Lattice parameters a of selected crystals of space group Pm-3n

Using optB88-vdW within VASP, we calculated the lattice parameters a of 6 crystals of space group Pm-3n. The results are collected in the table. The mean atomic mass requires no calculation and is obtained from the chemical formula.

```
crystal	mean atomic mass (u)	a (Å)
Ta3Rh	161	5.161
Ta3Pd	162	5.188
Ta3Pt	184	5.189
Fe3As	61	4.611
Cr3Si	46	4.503
Ta3Ir	184	5.166
```

With some exceptions, the crystals with a larger lattice parameter a also show a higher mean atomic mass. This tendency is not without exceptions. Although Ta3Pd has the larger lattice parameter a (5.188 Å against 5.166 Å for Ta3Ir), its mean atomic mass of 162 u is lower than that of Ta3Ir, 184 u. The lattice parameter a ranges from 4.503 Å for Cr3Si to 5.189 Å for Ta3Pt.